# Calculated change in volume per atom, distance to the site's neighbours and maximum gap near the Fermi level of point defects in crystals that contain oxygen

Listed below are 8 point defects in crystals that contain oxygen together with their change in volume per atom, distance to the site's neighbours and maximum gap near the Fermi level, as calculated with PBEsol in VASP.

| crystal | crystal structure | defect | change in volume (%) | mean distance to neighbours (Å) | max. gap near the Fermi level (eV) |
|---|---|---|---|---|---|
| SrO | rock salt | Se-doped, cell of 32 atoms | 4.9 | 2.8074 | 2.879 |
| GeSn3O8 | P2/m | Bi-doped, cell of 24 atoms | 3.3 | 2.1775 | 0.403 |
| ZrTiO4 | Pmma | 25% Nb | 1.5 | 1.9990 | 2.310 |
| SiO2 | P1 | P-doped, cell of 24 atoms | 1.1 | 2.2325 | 2.760 |
| Mg3CdO4 | Amm2 | Ag-doped, cell of 32 atoms | −0.4 | 2.1853 | 1.096 |
| HfTiO4 | I-4m2 | Nb-doped, cell of 30 atoms | −0.5 | 1.9766 | 2.540 |
| BaZrB2O6 | R-3 | Nb-doped, cell of 40 atoms | −0.8 | 2.0321 | 3.432 |
| Nb2O5 | C2/m | V-doped, cell of 28 atoms | −1.8 | 1.9173 | 1.672 |

There is a general tendency for the distance to the site's neighbours to be larger where the change in volume per atom is larger. One exception is Bi-doped GeSn3O8: its change in volume per atom of 3.3 % is larger than that of P-doped SiO2 (1.1 %), but its distance to the site's neighbours, 2.1775 Å, is smaller than the 2.2325 Å of P-doped SiO2. The change in volume per atom is largest for Se-doped SrO (4.9 %) and smallest for V-doped Nb2O5 (−1.8 %).